Calculated refractive index at 589 nm, band gap, refractive index at 193 nm and density of crystals that contain zinc

This table holds calculated refractive index at 589 nm, band gap, refractive index at 193 nm and density for 8 crystals that contain zinc. The method was HSE06, run in VASP.

| crystal | refractive index at 589 nm | band gap (eV) | refractive index at 193 nm | density (g/cm³) |
|---|---|---|---|---|
| Mg4ZnHgO6 (P-3m1) | 1.97 | 2.604 | 1.98 | 6.25 |
| Zn2GeO4 (I-42d) | 1.76 | 3.856 | 1.89 | 5.18 |
| Mg4ZnSnO6 (P-3m1) | 1.46 | 0.847 | 1.99 | 5.05 |
| Zn2SiO4 (I-42d) | 1.68 | 4.686 | 1.85 | 4.61 |
| ZnCu2GeS4 (I-42m) | 2.69 | 1.794 | 2.50 | 4.34 |
| Mg3ZnSe4 (P-43m) | 2.23 | 3.198 | 2.82 | 3.70 |
| Mg5ZnO6 (P-6m2) | 1.65 | 4.376 | 1.84 | 3.54 |
| Mg3ZnSe2S2 (Pm) | 2.16 | 3.351 | 2.90 | 3.17 |

Where the refractive index at 193 nm is higher, the refractive index at 589 nm is mostly higher too. Check Mg4ZnSnO6 and Zn2GeO4 for yourself. Mg4ZnSnO6 has the higher refractive index at 193 nm (1.99, against 1.89 for Zn2GeO4), yet its refractive index at 589 nm (1.46) is lower than that of Zn2GeO4 (1.76).